## Crystals of four elements and their minimum direct gap and formation energy

We calculated the minimum direct gap and formation energy of 12 crystals of four elements with PBE in VASP. The results are collected in the table below. Whether each of these crystals can be made is not something this kind of calculation can tell. Some of them exist only on paper.

```
crystal      structure  minimum direct gap (eV)  formation energy (eV/atom)
Cd2HgSeS2         Imm2                      0.2                      -0.467
SnPb2Te2Se       P-3m1                      0.4                      -0.416
Cs4NbInBr12       R-3m                      0.6                      -1.429
Sc2Ga3InN6        P3m1                      0.9                      -0.536
Al2Cu2Se3S          C2                      1.0                      -0.674
MgPb4Se2S3          Cm                      1.1                      -0.680
Cs2CuAsCl6       Fm-3m                      1.4                      -1.194
Rb3NaLi4S4       P-43m                      2.3                      -0.889
KTi2BiO6          Amm2                      3.0                      -2.449
Ca2SbPO6         Fm-3m                      3.1                      -2.044
KZr2BiO6          Pmm2                      3.3                      -2.624
ScTa2AlO8          I-4                      3.6                      -2.975
```

The formation energy and the minimum direct gap tend to move in opposite directions: a higher formation energy usually goes with a smaller minimum direct gap. MgPb4Se2S3 and Cs4NbInBr12 do not follow this tendency. MgPb4Se2S3 has the higher formation energy (-0.680 eV/atom against -1.429 eV/atom), but its minimum direct gap is larger (1.1 eV against 0.6 eV). Split the table in two groups. The 4 crystals that contain oxygen have a mean minimum direct gap of 3.2 eV, and all others have a mean of 1.0 eV. The minimum direct gap is largest for ScTa2AlO8, at 3.6 eV, and smallest for Cd2HgSeS2, at 0.2 eV.